Table of defect formation energy and maximum shift of a host atom for silicon vacancies

Using UPET with PET-MAD-S 1.6, we computed the defect formation energy and maximum shift of a host atom of 8 silicon vacancies. The results are listed in the table.

```
crystal   crystal structure                                                                             defect  defect formation energy (eV)  max. shift of a host atom (Å)
TiSi2C3                P3m1                                         Si vacancy (site 1 of 4), cell of 47 atoms                          6.69                           1.06
Si7Ge6C                  Cm                                         Si vacancy (site 5 of 7), cell of 27 atoms                          2.45                           0.57
Si3Ge2C                Imm2                                         Si vacancy (next to 2 C), cell of 29 atoms                          1.94                           0.55
SiSn                   Imm2                                         Si vacancy (site 1 of 3), cell of 29 atoms                          2.11                           0.47
NbSi3C4                P3m1                                         Si vacancy (site 3 of 3), cell of 31 atoms                          6.93                           0.28
PtRuSiGe               P2_1                                                       Si vacancy, cell of 31 atoms                          1.18                           0.21
W2MoSi6                Fmmm                          Si vacancy (next to 1 Mo, 5 Si and 4 W), cell of 26 atoms                          1.85                           0.14
Ti3NbSi4               Pmmm  Si vacancy (site 1 of 2), +1% biaxial strain in the (001) plane, cell of 31 atoms                          1.40                           0.13
```

When the crystals were compared, those with a higher defect formation energy mostly also had a larger maximum shift of a host atom. The Si vacancy in NbSi3C4 and the Si vacancy in Si7Ge6C went against this. With 6.93 eV, the Si vacancy in NbSi3C4 had a higher defect formation energy than the Si vacancy in Si7Ge6C, which had 2.45 eV. Even so, the maximum shift of a host atom of the Si vacancy in NbSi3C4, 0.28 Å, was smaller than that of the Si vacancy in Si7Ge6C, 0.57 Å.

The Si vacancy in TiSi2C3 had the largest maximum shift of a host atom of all the crystals, 1.06 Å, whereas the maximum shift of a host atom of the Si vacancy in Ti3NbSi4 was the smallest, 0.13 Å. The mean maximum shift of a host atom was 0.61 Å for the 4 crystals that contain carbon and 0.24 Å for the remaining ones. The defects were neutral, and their energies were taken for atoms exchanged with the pure elements.